**Table of density, elastic constant C44 and degree of spin polarisation near the Fermi level for crystals that contain nickel**

The following density, elastic constant C44 and degree of spin polarisation near the Fermi level of 6 crystals that contain nickel were calculated with SIESTA at the LDA level.

| crystal | structure | density (g/cm³) | C44 (GPa) | degree of spin polarisation (%) |
|---|---|---|---|---|
| FeNi3 | Cu3Au type | 9.40 | 181.99 | 59 |
| Ni3Pt | Cu3Au type | 13.64 | 158.92 | 56 |
| NiPt3 | Cu3Au type | 19.56 | 133.14 | 37 |
| Mg3NiO4 | Pm-3m | 4.59 | 128.85 | 1 |
| NiPd3 | Cu3Au type | 11.86 | 102.40 | 52 |
| MnNi2Sn | Heusler | 9.47 | 70.79 | 29 |

Where the elastic constant C44 is higher, the degree of spin polarisation near the Fermi level is mostly higher too. NiPt3 and NiPd3 go against this tendency: NiPt3 has the higher elastic constant C44 (133.14 GPa against 102.40 GPa), yet its degree of spin polarisation near the Fermi level is lower (37 % against 52 %). The elastic constant C44 ranges from 70.79 GPa for MnNi2Sn to 181.99 GPa for FeNi3.